Below you will find densities of states near the Fermi level of 14 crystals of three elements. The numbers come from PW91 calculations run in SIESTA. The crystal structures had been relaxed beforehand with PBEsol. Unlike the other columns, mean atomic mass follows from the chemical formula alone.

| crystal | structure | DOS within 0.2 eV of the Fermi level (states/eV per atom) | mean atomic mass (u) |
|---|---|---|---|
| CoPtSi2 | Pmn2_1 | 0.21 | 77.5 |
| MnCo2Ge | Heusler | 0.31 | 61.4 |
| CoPt2Si6 | I4/mmm | 0.17 | 68.6 |
| CaNi2Ge2 | I4/mmm | 0.61 | 60.5 |
| Ga4BiAs3 | Pmm2 | 0.01 | 89.1 |
| ZrIrSi3 | I4mm | 0.39 | 73.5 |
| Cu6PtIr3 | P-6m2 | 0.92 | 115.3 |
| Nb4P3C | Pmmm | 0.58 | 59.6 |
| TiNbO4 | P-4m2 | 0.69 | 34.1 |
| NaLuAl4 | Pm | 0.45 | 51.0 |
| Pt4SiGe3 | Pm | 0.24 | 128.3 |
| Ti2InGe | P6_3/mmc | 0.62 | 70.8 |
| SiGe2C3 | Cm | 0.21 | 34.9 |
| SiSn2C3 | Cm | 0.23 | 50.3 |

The density of states near the Fermi level is highest for Cu6PtIr3, at 0.92 states/eV per atom, and lowest for Ga4BiAs3, at 0.01 states/eV per atom. We could not find any clear link between density of states near the Fermi level and mean atomic mass in these results. Taking the 6 crystals that contain silicon as one group, their mean density of states near the Fermi level is 0.24 states/eV per atom, while the rest of the table averages 0.52 states/eV per atom.